## Calculated mean nearest-neighbour distance and density of crystals that contain oxygen

Calculations with PET-OMAD-S+D3(BJ) in UPET 0.3.1 provided the mean nearest-neighbour distance and density for the 10 crystals that contain oxygen in the following table.

| crystal | structure | mean nearest-neighbour distance (Å) | density (g/cm³) |
|---|---|---|---|
| La2O3 | P6/mmm | 2.442 | 4.767 |
| Ba2LuTaO6 | Fm-3m | 2.185 | 8.472 |
| AlAgO2 | R-3m | 2.064 | 6.834 |
| KLaTi2O6 | Amm2 | 2.051 | 5.263 |
| ScAlO3 | R32 | 1.945 | 4.034 |
| HfGe3O8 | C2/m | 1.904 | 7.249 |
| LiCuO2 | C2/m | 1.886 | 4.821 |
| CaGa4O7 | C2/c | 1.864 | 4.484 |
| AsNO | Cc | 1.772 | 3.949 |
| SiO2 | P3_121 | 1.620 | 2.694 |

Where the density is higher, the mean nearest-neighbour distance is in most cases larger too. Compared with La2O3, HfGe3O8 has the higher density (7.249 g/cm³ against 4.767 g/cm³), but its mean nearest-neighbour distance, 1.904 Å, is smaller than the 2.442 Å of La2O3.